The following table contains the density of states near the Fermi level, density and volume per atom of 7 crystals that contain niobium. These values were obtained by calculation with TPSS, run in VASP. The column of mean atomic mass followed from the formula alone and was not part of the calculated results.

```
crystal             DOS within 0.2 eV of the Fermi level (states/eV per atom)  density (g/cm³)  volume per atom (Å³)  mean atomic mass (u)
NbP (NiAs type)                                                          0.41              6.4                  16.0                    62
Nb2C (CdI2 type)                                                         0.42              7.7                  14.2                    66
NbN (NiAs type)                                                          0.28              8.0                  11.1                    53
NbMo3 (Cu3Au type)                                                       1.55              9.6                  16.5                    95
NbWCN (Pmma)                                                             0.23             11.8                  10.6                    76
TaNb (P4/mmm)                                                            1.17             12.4                  18.4                   137
Nb2W3C2N3 (Pm)                                                           0.19             12.5                  10.6                    80
```

The volume per atom and the density of states near the Fermi level generally rose together: a larger volume per atom mostly went with a higher density of states near the Fermi level. Compared with Nb2C, NbP had a larger volume per atom, 16.0 Å³ against 14.2 Å³, and yet a lower density of states near the Fermi level, 0.41 states/eV per atom against 0.42 states/eV per atom, contrary to the tendency. Averaged over the 3 crystals that contain nitrogen, the volume per atom was 10.8 Å³, and over the remaining ones 16.3 Å³.